Volume per atom and net spin moment per atom of crystals of space group P1 that contain oxygen

The table below gives the volume per atom and net spin moment per atom of 9 crystals of space group P1 that contain oxygen. All values were obtained from PBE+U calculations carried out in VASP 6.6.1.

```
crystal      volume per atom (Å³)  net moment per atom (μB)
NaLuNi6O8                   10.68                       0.4
Ca2V2O6F                    11.90                       0.0
Nb2Zn2Cr2O9                 11.93                       0.5
Sr5V2Cr3O14                 13.78                       0.1
La4ZnFeO8                   14.59                       0.3
K2Cr2B2O7                   15.22                       0.5
RbVS2O7                     15.77                       0.2
V2InSe2O10                  15.77                       0.2
TlCoW2O8                    18.34                       0.3
```

Crystals that contain vanadium, of which there are 4, show a mean net spin moment per atom of 0.1 μB, against 0.4 μB for the rest of the table. The data show no consistent trend linking the volume per atom to the net spin moment per atom.